This table covers 13 point defects in crystals that contain silicon. For each, it gives the distance to the site's neighbours, substitution energy and change in volume per atom. We calculated them with PET-OMat-S in UPET 0.3.1.

```
crystal	crystal structure	defect	mean distance to neighbours (Å)	substitution energy (eV)	change in volume (%)
Si7Ge9	P3m1	As-doped, cell of 48 atoms	2.4890	0.216	0.1
ThLaPt4Si4	Cmmm	Ga-doped, cell of 30 atoms	2.5882	0.296	0.8
CoNiSi4	P4/nmm	Ga-doped, cell of 48 atoms	2.5799	0.314	0.6
Pt3IrSi4	Pm	Co-doped, cell of 32 atoms	2.5910	0.481	-1.1
Pt2Si	I4/mmm	Mn-doped, cell of 24 atoms	2.6751	0.765	-1.2
Si5Sn	P3m1	Bi-doped, cell of 24 atoms	2.6662	1.055	1.0
Ta6Ni16Si7	Fm-3m	Ge-doped, cell of 29 atoms	2.3152	1.134	0.9
CoCuSi4	R-3m	Ag-doped, cell of 24 atoms	2.5344	1.295	3.0
Si5GeSnC5	P3m1	In-doped, cell of 36 atoms	2.2352	1.583	2.9
Si7Ge	R3m	Mg-doped, cell of 32 atoms	2.5596	1.644	1.5
TiSiC2	R3m	B-doped, cell of 28 atoms	2.0860	2.164	1.0
SiO2	C222_1	Ga-doped, cell of 36 atoms	1.8330	4.936	1.2
WSi2	I4/mmm	Sb-doped, cell of 48 atoms	2.7884	6.446	2.0
```

In most cases, a larger change in volume per atom comes with a higher substitution energy. Ag-doped CoCuSi4 and Ga-doped SiO2 go against this trend. Ag-doped CoCuSi4 has the larger change in volume per atom of the two, 3.0 % against 1.2 %. Yet its substitution energy is lower: 1.295 eV against 4.936 eV. In this table, the substitution energy of Sb-doped WSi2 is the highest, at 6.446 eV. That of As-doped Si7Ge9 is the lowest, at 0.216 eV. Defects here are neutral. Their energies refer to the pure elements as the source and sink of atoms.